### Calculated density, mean nearest-neighbour distance and minimum direct gap of crystals of two elements

The table lists the density, mean nearest-neighbour distance and minimum direct gap of 15 crystals of two elements, calculated with vdW-DF3-opt2 in Quantum ESPRESSO. No calculation is needed for the mean atomic mass, which follows from the composition given by the formula.

| crystal | mean atomic mass (u) | density (g/cm³) | mean nearest-neighbour distance (Å) | minimum direct gap (eV) |
|---|---|---|---|---|
| SiO2 (CdI2 type) | 20.0 | 3.49 | 1.80 | 6.2 |
| CO (P2_13) | 14.0 | 1.15 | 1.13 | 5.8 |
| BN (Fmm2) | 12.4 | 2.31 | 1.45 | 4.5 |
| C5F4 (P2_1/c) | 15.1 | 2.12 | 1.36 | 2.9 |
| Ga2O3 (R-3c) | 37.5 | 6.34 | 1.93 | 2.8 |
| C5Cl4 (P2_1/c) | 22.4 | 2.13 | 1.54 | 2.1 |
| Mg2Si (antifluorite) | 25.6 | 2.00 | 2.74 | 1.9 |
| GaN (P4_2/mnm) | 41.9 | 5.76 | 1.92 | 1.8 |
| MoS2 (P6_3/mmc) | 53.4 | 4.99 | 2.41 | 1.7 |
| BiO2 (C2/c) | 80.3 | 9.31 | 2.13 | 1.2 |
| Cu2O (Fd-3m) | 47.7 | 3.20 | 1.82 | 1.1 |
| HfSe2 (P2_1/c) | 112.1 | 8.17 | 2.67 | 0.9 |
| WO3 (P4/nmm) | 58.0 | 6.86 | 1.83 | 0.6 |
| Cu2O (Pn-3m) | 47.7 | 6.16 | 1.84 | 0.6 |
| NbO2 (I4_1/a) | 41.6 | 5.86 | 1.96 | 0.6 |

The 3 crystals that contain carbon have a mean minimum direct gap of 3.6 eV, compared with 2.0 eV for the others. Mean atomic mass and minimum direct gap are negatively correlated in this set: crystals whose mean atomic mass is higher mostly have a smaller minimum direct gap. This does not apply to every pair. MoS2 has a higher mean atomic mass than NbO2 (53.4 u and 41.6 u) and nevertheless a larger minimum direct gap (1.7 eV and 0.6 eV).